For 13 crystals of space group P6_3/mmc I calculated the mean nearest-neighbour distance, density and formation energy with PBEsol, using Quantum ESPRESSO 7.5. The results are in the table below.

| crystal | mean nearest-neighbour distance (Å) | density (g/cm³) | formation energy (eV/atom) |
|---|---|---|---|
| BaReO3 | 2.174 | 8.37 | -2.0057 |
| Zn2In2O5 | 2.011 | 6.33 | -1.5033 |
| NiSi | 2.230 | 4.81 | -0.0234 |
| YAlO3 | 1.932 | 4.66 | -3.3358 |
| SnO2 | 1.915 | 2.89 | -1.2214 |
| RuSi | 2.324 | 6.47 | 0.0020 |
| BaTl2 | 3.236 | 9.19 | -0.4470 |
| Hf3Pt | 2.892 | 15.84 | -0.3910 |
| ZrAlNi2 | 2.496 | 6.87 | -0.6350 |
| SiO2 | 1.606 | 1.96 | -2.8502 |
| HgSn3 | 3.263 | 9.09 | 0.0091 |
| GaAuO2 | 2.018 | 10.35 | -1.2238 |
| NiIrSi | 2.390 | 12.90 | -0.5046 |

Mean nearest-neighbour distance ranges from 1.606 Å for SiO2 up to 3.263 Å for HgSn3. As a rule, the higher the formation energy, the larger the mean nearest-neighbour distance, although the trend is not strict. One exception is NiSi: its formation energy is higher than that of ZrAlNi2 (-0.0234 eV/atom against -0.6350 eV/atom), yet its mean nearest-neighbour distance is smaller (2.230 Å against 2.496 Å).